The table lists net spin moment per atom and formation energy for 18 crystals that contain nitrogen, calculated at the PBE+U level with VASP.

| crystal | net moment per atom (μB) | formation energy (eV/atom) |
|---|---|---|
| Gd2NCl3 (Pbcn) | 0.000 | -2.476 |
| Gd2Si3N4O3 (P-42_1m) | 1.167 | -2.356 |
| Gd2INCl2 (Pbcn) | 0.000 | -2.187 |
| Mn3NF12 (Im-3m) | 0.750 | -1.979 |
| Gd4Se3N2 (Pnnm) | 0.000 | -1.979 |
| GdBN2 (R-3c) | 0.000 | -1.572 |
| Eu2BIN2 (P2_1/m) | 2.333 | -1.477 |
| EuYSi4N7 (P6_3mc) | 0.538 | -1.456 |
| SrGdSi4N7 (P6_3mc) | 0.538 | -1.418 |
| V2CdN2O10 (Fdd2) | 0.133 | -1.251 |
| NaMnNO4 (Pnma) | 0.000 | -1.249 |
| LiFeNO4 (P2_12_12_1) | 0.000 | -1.223 |
| LaGdW2N6 (Amm2) | 0.700 | -1.197 |
| NaNiNO4 (Pnma) | 0.286 | -1.171 |
| VNO5 (P4/n) | 0.000 | -1.127 |
| Fe2HgN2O8 (Fddd) | 0.000 | -0.629 |
| Eu2Ge5N8 (Pmn2_1) | 0.933 | -0.529 |
| Eu2TaAg3N4 (C2/c) | 1.400 | -0.511 |

Eu2TaAg3N4 has the highest formation energy in the table (-0.511 eV/atom), and Gd2NCl3 has the lowest formation energy (-2.476 eV/atom). Knowing the net spin moment per atom of a crystal here says little about its formation energy. For the 7 crystals that contain gadolinium, the mean formation energy comes to -1.884 eV/atom, while the other crystals give -1.146 eV/atom.